For each of 6 crystals of space group C222 that contain oxygen, the table lists the lattice parameter b, lattice parameter c, volume per atom and minimum direct gap. These are computed values, obtained with WC as implemented in SIESTA 5.4.2.

```
crystal    b (Å)  c (Å)  volume per atom (Å³)  minimum direct gap (eV)
Zr3HfO8  10.6286  5.660                  14.2                      3.9
Si2GeO6   9.0088  5.674                  14.7                      4.4
Ti2GeO6   9.7030  6.195                  18.9                      3.7
HfSi2O6   9.8065  5.980                  17.0                      5.4
GeC2O6    8.1662  5.177                  10.6                      3.9
HfTi3O8   9.8417  5.412                  12.0                      2.2
```

The largest lattice parameter c in the table belongs to Ti2GeO6, at 6.195 Å. The smallest belongs to GeC2O6, at 5.177 Å. The lattice parameter c and the volume per atom put these crystals in one and the same order.